Longitudinal speed of sound, Debye temperature and formation energy in crystals that contain hafnium, calculated values

This table covers 13 crystals that contain hafnium. It shows the longitudinal speed of sound, Debye temperature and formation energy of each. The values were computed with PET-MAD-S 1.6, using UPET 0.3.1.

| crystal | longitudinal speed of sound (km/s) | elastic Debye temperature (K) | formation energy (eV/atom) |
|---|---|---|---|
| Hf2W (Cmmm) | 3.231 | 182.25 | 0.163 |
| MgZr2Hf (Pmm2) | 3.910 | 238.01 | 0.092 |
| ZrHf3Re8 (P3m1) | 3.724 | 224.42 | -0.437 |
| Hf2Ge3SnN8 (Pm) | 4.855 | 327.71 | -0.525 |
| ZrHf2WC4 (C2/m) | 6.219 | 528.36 | -0.826 |
| HfIr3 (Cu3Au type) | 4.902 | 393.04 | -0.845 |
| Hf6Al2CN (C2/m) | 4.719 | 364.31 | -0.857 |
| HfTi3C4 (P4/mmm) | 8.074 | 736.44 | -1.034 |
| Hf2Te3Se (Pm) | 2.295 | 146.89 | -1.136 |
| Hf2V2CN3 (C2/m) | 6.639 | 555.42 | -1.358 |
| Hf4TaN5 (I4/mmm) | 5.243 | 413.28 | -1.730 |
| Zr5HfCN5 (Cm) | 7.010 | 598.29 | -1.857 |
| ZrHfN2 (P4mm) | 6.171 | 518.63 | -1.949 |

The Debye temperature mostly grows with the longitudinal speed of sound. A few crystals may break this pattern. Hf2Ge3SnN8 and Hf6Al2CN go against this tendency. Hf2Ge3SnN8 has the higher longitudinal speed of sound, 4.855 km/s against 4.719 km/s. Yet its Debye temperature is lower, 327.71 K against 364.31 K. Among the crystals here, 5 contain carbon. For these, the Debye temperature averages 556.56 K. For all others it averages 305.53 K. Of all crystals here, HfTi3C4 has the highest Debye temperature. Its value is 736.44 K. The lowest Debye temperature is that of Hf2Te3Se, at 146.89 K.